Calculations with mBJ in VASP yield the band gaps for 6 crystals of space group P-4m2 that contain sulfur. These values make up the table. The crystal structures had been relaxed beforehand with a different method, PBEsol. The mean atomic mass is not a result of the calculations. It follows directly from the formula.

| crystal | band gap (eV) | mean atomic mass (u) |
|---|---|---|
| Hg2SeS | 0.3 | 128.05 |
| CdHgS2 | 1.6 | 94.28 |
| Zn6Te3SeS2 | 2.2 | 76.51 |
| CdZnS2 | 3.0 | 60.48 |
| Zn2SeS | 3.2 | 60.45 |
| Zn6SeS5 | 3.5 | 52.63 |

Of all crystals in the table, Zn6SeS5 has the largest band gap, at 3.5 eV. The smallest band gap belongs to Hg2SeS, at 0.3 eV. The order by mean atomic mass is the exact reverse of the order by band gap.